## Worked example: elastic constant C33 and maximum zone-centre phonon frequency without LO shift of crystals that contain lithium

Let us work through a set of 10 crystals that contain lithium. Their elastic constant C33 and maximum zone-centre phonon frequency without LO shift were calculated with SevenNet 0.13.0 at the SevenNet-l3i5+D3(BJ) level and are listed below. Note the difference in kind here: the mean atomic mass comes from the formula alone, not from the calculations.

```
crystal	mean atomic mass (u)	C33 (GPa)	max. phonon at Γ, no LO shift (cm⁻¹)
RbLiIBr (R3m)	74.8	33	233.12
Li2AlGaGe2 (R3m)	42.6	119	347.62
CaLiGaAs2 (P3m1)	53.3	77	361.70
LiAsO2 (R-3m)	28.5	190	559.00
Li8GeO6 (R-3)	14.9	198	653.93
KLiTaNbO6 (R3)	41.6	77	769.87
NaLiNbSbO6 (R3)	34.1	228	845.03
LiAsO3 (R-3c)	26.0	78	861.60
NaLiTa2O6 (P4/mmm)	48.8	460	904.59
KLiTa2O6 (R3)	50.4	206	926.04
```

Of all the crystals listed, NaLiTa2O6 has the highest elastic constant C33, 460 GPa, while RbLiIBr has the lowest, 33 GPa. There is a clear tendency here: where the maximum zone-centre phonon frequency without LO shift is higher, the elastic constant C33 is usually higher too.

A departure from this is found for LiAsO3 and Li8GeO6. Although the maximum zone-centre phonon frequency without LO shift of LiAsO3 is higher (861.60 cm⁻¹ versus 653.93 cm⁻¹), its elastic constant C33 is lower (78 GPa versus 198 GPa). The same kind of exception turns up again for KLiTaNbO6 and Li2AlGaGe2. Here KLiTaNbO6 has the higher maximum zone-centre phonon frequency without LO shift, 769.87 cm⁻¹ against 347.62 cm⁻¹ for Li2AlGaGe2, yet its elastic constant C33 of 77 GPa is lower than the 119 GPa found for Li2AlGaGe2. Splitting the table helps here. The 7 crystals that contain oxygen average 205 GPa in elastic constant C33, while the rest average 76 GPa.